Calculated density and volume per atom of crystals that contain tantalum

The values in the table are not measured but calculated: density and volume per atom for 8 crystals that contain tantalum, obtained with MACE-MPA-0 in MACE 0.3.16.

| crystal | density (g/cm³) | volume per atom (Å³) |
|---|---|---|
| TaVCN (P3m1) | 10.5 | 10.231 |
| Ti2Ta3C5 (C2/m) | 10.8 | 10.775 |
| TaB (Cmcm) | 14.0 | 11.344 |
| TaWCO (P3m1) | 12.9 | 12.614 |
| TaFePb2O6 (Pmna) | 9.4 | 13.264 |
| TaMo7 (C2/m) | 11.1 | 16.000 |
| TaW (P4/nmm) | 17.7 | 17.088 |
| YTaMo4 (F-43m) | 9.9 | 18.273 |

Looking down the volume per atom column, the largest value belongs to YTaMo4 (18.273 Å³) and the smallest to TaVCN (10.231 Å³). The volume per atom does not follow the density in any clear way for these crystals. We use the relation density = mean atomic mass / volume per atom. For a mass in u and a volume in Å³, the result times 1.6605 is the density in g/cm³. Of the crystals in the table, 3 contain carbon. Their mean volume per atom is 11.207 Å³, compared with 15.194 Å³ for all the others.